### Computed band gap, ionisation energy and mean nearest-neighbour distance for films with (110) faces that contain tellurium

Here we have 11 films with (110) faces that contain tellurium. For each one, the band gap, ionisation energy and mean nearest-neighbour distance were calculated with PBE in Quantum ESPRESSO 7.5.

```
crystal,crystal structure,film,band gap (eV),ionisation energy (eV),mean nearest-neighbour distance (Å)
SrTe(110),rock salt,4.8 Å,2.3,4.671,3.17
Sn4PbTe5(110),I4/mmm,12.9 Å,0.6,4.167,3.02
HgTe(110),zinc blende,7.1 Å,0.7,4.958,2.83
CdTe(110),zinc blende,9.3 Å,1.4,5.309,2.82
Pb5TeS4(110),C2/m,8.2 Å,1.2,4.632,2.76
Cd5Te3Se2(110),–,"12 Å, Se at the surface",1.0,5.393,2.74
ZrGeTe4(110),Cmc2_1,7.7 Å,0.4,4.735,2.74
Cd2TeSe(110),–,"9 Å, Se at the surface",1.1,5.382,2.69
Cd5Te3S2(110),–,"12 Å, S at the surface",0.8,5.408,2.68
Cd2TeS(110),–,"9 Å, S at the surface",1.0,5.427,2.61
Si5Te2S8(110),–,"10 Å, Te at the surface",1.6,5.779,2.17
```

For these crystals, the ionisation energy and the band gap show no clear link.